The table lists the density, band gap and mean nearest-neighbour distance of 10 crystals that contain cadmium, calculated with r2SCAN in VASP. These calculations do not show whether all of these crystals can be made. Some of them exist only on paper.

| crystal | structure | density (g/cm³) | band gap (eV) | mean nearest-neighbour distance (Å) |
|---|---|---|---|---|
| MgCd | Fd-3m | 5.37 | 0.000 | 3.02 |
| Sr2CdPt | R3m | 5.50 | 0.000 | 3.01 |
| CdHg4Te5 | I-4m2 | 7.25 | 0.000 | 2.85 |
| CdSn2Pb3S6 | Cmmm | 6.43 | 0.000 | 2.81 |
| CdGeBi2 | I-42d | 7.19 | 0.000 | 2.80 |
| RbCd2AsSe | I-4m2 | 4.56 | 0.000 | 2.76 |
| Cd4HgTeSe4 | Cm | 6.01 | 0.489 | 2.67 |
| Mg3CdTeS3 | P3m1 | 3.29 | 1.479 | 2.51 |
| CdRh2O4 | spinel | 7.41 | 1.226 | 2.07 |
| MgZn3CdO5 | R3m | 5.42 | 0.834 | 1.98 |

MgCd has the largest mean nearest-neighbour distance in the table, 3.02 Å, and MgZn3CdO5 the smallest, 1.98 Å. Crystals with a larger band gap mostly have a smaller mean nearest-neighbour distance. Counterexample: Mg3CdTeS3 and MgZn3CdO5. Band gap: 1.479 eV and 0.834 eV. Mean nearest-neighbour distance: 2.51 Å and 1.98 Å. So Mg3CdTeS3 has the larger band gap and yet the larger mean nearest-neighbour distance.